**Tantalum-doped crystals that contain oxygen: distance to the site's neighbours, change in volume per atom and gap between filled and empty levels**

This table holds distance to the site's neighbours, change in volume per atom and gap between filled and empty levels for 9 tantalum-doped crystals that contain oxygen, all calculated in the unnamed plane-wave code at the r2SCAN+D3(BJ) level.

```
crystal    crystal structure                      defect  mean distance to neighbours (Å)  change in volume (%)  gap between filled and empty levels (eV)
Ba3Nb2O8                R-3m  Ta-doped, cell of 26 atoms                            1.848                   0.1                                       5.3
LuVO4                 I4_1/a  Ta-doped, cell of 24 atoms                            1.862                   1.6                                       3.0
Sr2TiO4               I4/mmm  Ta-doped, cell of 63 atoms                            1.969                   0.9                                       0.0
CaTiO3                  Pnma  Ta-doped, cell of 40 atoms                            1.971                   1.3                                       0.0
NbGaO4                  P2/c  Ta-doped, cell of 48 atoms                            1.993                  -0.1                                       3.6
HfNb3O6                  R-3  Ta-doped, cell of 40 atoms                            2.013                  -0.5                                       0.1
SrZrO3                  Pnma  Ta-doped, cell of 40 atoms                            2.014                  -0.7                                       0.0
Ba2ZrO4               I4/mmm  Ta-doped, cell of 35 atoms                            2.017                  -0.9                                       0.0
Mg3Nb6O11              P-3m1  Ta-doped, cell of 40 atoms                            2.108                   0.0                                       0.4
```

A larger change in volume per atom generally goes with a smaller distance to the site's neighbours, though not in every case. An exception: Ta-doped CaTiO3 has a larger change in volume per atom than Ta-doped Ba3Nb2O8 (1.3 %, 0.1 %), while its distance to the site's neighbours of 1.971 Å is larger than the 1.848 Å of Ta-doped Ba3Nb2O8. A further case runs against the trend. Ta-doped HfNb3O6 has a change in volume per atom of -0.5 % and a distance to the site's neighbours of 2.013 Å, while Ta-doped Mg3Nb6O11 has 0.0 % and 2.108 Å, so Ta-doped Mg3Nb6O11 has the larger change in volume per atom of the two, yet its distance to the site's neighbours is larger. The largest change in volume per atom in the table belongs to Ta-doped LuVO4 (1.6 %), the smallest to Ta-doped Ba2ZrO4 (-0.9 %).